# A computational survey of work function and surface energy in films with (100) faces

Here I report calculated work function and surface energy for 21 films with (100) faces. All values come from PBEsol calculations carried out in SIESTA 5.4.2.

| crystal | crystal structure | film | work function (eV) | surface energy (J/m²) |
|---|---|---|---|---|
| Y3Ru(100) | Pnma | 3.6 Å | 1.956 | 1.3 |
| HfSi(100) | Pnma | 6.8 Å | 2.522 | 2.8 |
| Zr2CN(100) | P4/nmm | 9.8 Å | 2.580 | 3.4 |
| Zr2InCo2(100) | P4/mbm | 3.5 Å | 2.768 | 2.1 |
| Li4NiPdAs4(100) | C2/m | 18.9 Å | 3.275 | 0.4 |
| Hf2In5(100) | P4/mbm | 10.2 Å | 3.601 | 1.4 |
| LaRh2B2C(100) | I4/mmm | 5.8 Å | 3.736 | 2.2 |
| HfGaNi2As(100) | I4mm | 7.6 Å | 3.815 | 1.6 |
| YNi2B2C(100) | I4/mmm | 7.0 Å | 3.902 | 2.6 |
| TiGa3(100) | I4/mmm | 3.7 Å | 3.938 | 1.7 |
| AlCuAg(100) | I4mm | 7.8 Å | 3.941 | 1.7 |
| TiGaSb(100) | Fdd2 | 6.6 Å | 3.976 | 1.4 |
| ZrAl3(100) | I4/mmm | 6.0 Å | 4.038 | 2.0 |
| YNi2Si2(100) | I4/mmm | 3.9 Å | 4.082 | 2.1 |
| YAgSb2(100) | P4/nmm | 8.6 Å | 4.103 | 1.1 |
| NiCu3Ag2(100) | C2/m | 15.9 Å | 4.331 | 1.7 |
| CuAu5Sn6(100) | C2/m | 6.6 Å | 4.490 | 0.9 |
| Ni3Cu4(100) | C2/m | 4.1 Å | 4.590 | 2.6 |
| CoAuSi2(100) | Pmn2_1 | 7.0 Å | 4.686 | 1.7 |
| Ni3Mo(100) | Pmmn | 6.3 Å | 4.757 | 2.9 |
| NiRuSi4(100) | C2/m | 12.4 Å | 4.988 | 1.5 |

I find no clear relation between the work function and the surface energy in this set. Zr2CN(100) shows the highest surface energy in the table, 3.4 J/m², while Li4NiPdAs4(100) shows the lowest, 0.4 J/m².